The table lists the Poisson's ratio, basal-plane thermal expansion coefficient at 300 K and heat capacity at 300 K of 15 crystals of space group P-3m1, calculated with PET-OMAD-S in UPET.

```
crystal    Poisson's ratio  basal-plane thermal expansion coefficient at 300 K (×10⁻⁶/K)  isobaric heat capacity at 300 K (J/(K·mol of atoms))
SnPb2S3               0.29                                                            31                                                 26.02
InAg2Au               0.37                                                            29                                                 25.80
In3Pd2                0.34                                                            17                                                 24.99
GaIn2N3               0.28                                                            15                                                 21.90
BaMg2As2              0.22                                                            14                                                 23.93
CaMg2Bi2              0.22                                                            14                                                 24.49
Cd2SnS3               0.32                                                            12                                                 25.26
CaAl2Si2              0.25                                                             8                                                 22.21
VMoC2                 0.22                                                             8                                                 18.30
Ti2TaC2N              0.24                                                             7                                                 18.05
IrRu                  0.27                                                             7                                                 23.76
Hf2TiC3               0.21                                                             6                                                 18.72
RhRu                  0.28                                                             6                                                 23.48
CdPb2Se3              0.33                                                             4                                                 25.51
CdPb2SeS2             0.33                                                            -3                                                 25.52
```

Hf2TiC3 shows the lowest Poisson's ratio, 0.21, and InAg2Au the highest, 0.37. The table shows a tendency for the Poisson's ratio to increase with the heat capacity at 300 K. Compare CaMg2Bi2 with GaIn2N3: CaMg2Bi2 has the higher heat capacity at 300 K (24.49 J/(K·mol of atoms) versus 21.90 J/(K·mol of atoms)) but the lower Poisson's ratio (0.22 versus 0.28). SnPb2S3 and InAg2Au have nearly the same heat capacity at 300 K (26.02 J/(K·mol of atoms) and 25.80 J/(K·mol of atoms)) but clearly different Poisson's ratios (0.29 and 0.37).